For 10 films with (11-20) faces, the mean nearest-neighbour distance, surface energy and electron affinity were calculated with PBEsol in VASP. The values are collected in the following table.

```
crystal           crystal structure    film  mean nearest-neighbour distance (Å)  surface energy (J/m²)  electron affinity (eV)
Cd2AsCl(11-20)                 P3m1   8.9 Å                                 2.55                   0.15                    4.49
Sb(11-20)                      R-3m   6.5 Å                                 2.79                   0.51                    4.46
BaSrHgAs2(11-20)               P3m1   4.6 Å                                 2.79                   0.51                    3.22
EuZn2AsP(11-20)                P3m1   4.1 Å                                 2.49                   0.78                    3.15
GaBP2(11-20)                   P3m1   5.2 Å                                 2.03                   0.79                    5.30
Al2AsP(11-20)                  P3m1   9.8 Å                                 2.37                   0.80                    3.99
CdO(11-20)                 wurtzite   7.3 Å                                 2.14                   0.84                    5.28
ScZnAlO4(11-20)                 R3m   6.4 Å                                 1.88                   1.20                    2.98
Sc2O3(11-20)                    R-3  10.7 Å                                 2.02                   1.41                    2.76
ScGaInN3(11-20)                P3m1   6.3 Å                                 2.04                   1.86                    4.54
```

Among these crystals, GaBP2(11-20) has the largest electron affinity, at 5.30 eV, and Sc2O3(11-20) the smallest, at 2.76 eV. Knowing the surface energy of a crystal in this table gives no clear indication of its electron affinity. Of the crystals in the table, 3 contain scandium. Their mean electron affinity is 3.43 eV, against 4.27 eV for the others.